The table holds calculated effective hole mass and maximum zone-centre phonon frequency without LO shift for 9 crystals of space group Pm. All runs used PBE in VASP.

| crystal | hole mass (mₑ) | max. phonon at Γ, no LO shift (cm⁻¹) |
|---|---|---|
| WSnO5 | 2.18 | 854 |
| Ga3AlN4 | 0.56 | 680 |
| MgZn2CdS4 | 0.50 | 343 |
| Si5GeN8 | 1.10 | 1017 |
| Si7SnC8 | 0.67 | 895 |
| ZnAl6SiN8 | 1.22 | 850 |
| MgZn2CdO4 | 0.52 | 634 |
| TaSbO5 | 2.06 | 859 |
| Al2GaSb2As | 0.26 | 335 |

Where the effective hole mass is larger, the maximum zone-centre phonon frequency without LO shift is usually higher too. Compare WSnO5 with Si5GeN8: WSnO5 has the larger effective hole mass (2.18 mₑ versus 1.10 mₑ), but a maximum zone-centre phonon frequency without LO shift (854 cm⁻¹) that is lower than that of Si5GeN8 (1017 cm⁻¹).